Below are 17 crystals of three elements with their mean nearest-neighbour distance, density and formation energy. The values come from PET-OMAD-S calculations run in UPET. The mean atomic mass is not a calculated result. It follows from the chemical formula.

```json
[
  {"crystal": "Ca4SiI4 (P-43m)", "mean nearest-neighbour distance (Å)": 3.0442, "mean atomic mass (u)": 77, "density (g/cm³)": 3.095, "formation energy (eV/atom)": -0.9955},
  {"crystal": "ZnAl3C3 (R3m)", "mean nearest-neighbour distance (Å)": 1.9911, "mean atomic mass (u)": 26, "density (g/cm³)": 3.705, "formation energy (eV/atom)": 0.1977},
  {"crystal": "CaHI (P6_3/mmc)", "mean nearest-neighbour distance (Å)": 2.6277, "mean atomic mass (u)": 56, "density (g/cm³)": 4.334, "formation energy (eV/atom)": -1.1707},
  {"crystal": "Ga3P2N (P3m1)", "mean nearest-neighbour distance (Å)": 2.1522, "mean atomic mass (u)": 48, "density (g/cm³)": 4.634, "formation energy (eV/atom)": -0.2587},
  {"crystal": "YScN2 (I4_1/amd)", "mean nearest-neighbour distance (Å)": 2.2693, "mean atomic mass (u)": 40, "density (g/cm³)": 5.263, "formation energy (eV/atom)": -1.9281},
  {"crystal": "RbInSe2 (R-3m)", "mean nearest-neighbour distance (Å)": 2.9350, "mean atomic mass (u)": 90, "density (g/cm³)": 5.269, "formation energy (eV/atom)": -0.8282},
  {"crystal": "Cd3Se2S (I-4m2)", "mean nearest-neighbour distance (Å)": 2.5829, "mean atomic mass (u)": 88, "density (g/cm³)": 5.412, "formation energy (eV/atom)": -0.5838},
  {"crystal": "Ge4Se3S (Pmmm)", "mean nearest-neighbour distance (Å)": 2.7323, "mean atomic mass (u)": 70, "density (g/cm³)": 5.560, "formation energy (eV/atom)": -0.2448},
  {"crystal": "Ga4BiSb3 (P-43m)", "mean nearest-neighbour distance (Å)": 2.6619, "mean atomic mass (u)": 107, "density (g/cm³)": 6.053, "formation energy (eV/atom)": -0.0750},
  {"crystal": "InB3Sb4 (Pmm2)", "mean nearest-neighbour distance (Å)": 2.3428, "mean atomic mass (u)": 79, "density (g/cm³)": 6.245, "formation energy (eV/atom)": 0.3983},
  {"crystal": "La6MgZn (P4/mmm)", "mean nearest-neighbour distance (Å)": 3.4349, "mean atomic mass (u)": 115, "density (g/cm³)": 6.368, "formation energy (eV/atom)": -0.1635},
  {"crystal": "BaPtSi3 (I4mm)", "mean nearest-neighbour distance (Å)": 2.6274, "mean atomic mass (u)": 83, "density (g/cm³)": 7.190, "formation energy (eV/atom)": -0.6871},
  {"crystal": "LuTi3N4 (Pm-3m)", "mean nearest-neighbour distance (Å)": 2.1646, "mean atomic mass (u)": 47, "density (g/cm³)": 7.667, "formation energy (eV/atom)": -1.7795},
  {"crystal": "CdHgS2 (P4/mmm)", "mean nearest-neighbour distance (Å)": 2.7107, "mean atomic mass (u)": 94, "density (g/cm³)": 7.843, "formation energy (eV/atom)": -0.3067},
  {"crystal": "Pb3Te2Se (I4/mmm)", "mean nearest-neighbour distance (Å)": 3.1025, "mean atomic mass (u)": 159, "density (g/cm³)": 8.303, "formation energy (eV/atom)": -0.4087},
  {"crystal": "Ti2WGe6 (C222)", "mean nearest-neighbour distance (Å)": 2.6265, "mean atomic mass (u)": 79, "density (g/cm³)": 8.683, "formation energy (eV/atom)": -0.3581},
  {"crystal": "Pb5As3H (P6_3/mcm)", "mean nearest-neighbour distance (Å)": 2.9100, "mean atomic mass (u)": 140, "density (g/cm³)": 9.790, "formation energy (eV/atom)": 0.1214}
]
```

In most pairs of crystals, the one with the larger mean nearest-neighbour distance also has the higher mean atomic mass. Compare Ca4SiI4 with Ga4BiSb3. With 3.0442 Å against 2.6619 Å, Ca4SiI4 has the larger mean nearest-neighbour distance. Its mean atomic mass, however, is lower, at 77 u against 107 u. The mean nearest-neighbour distance is largest for La6MgZn, at 3.4349 Å, and smallest for ZnAl3C3, at 1.9911 Å.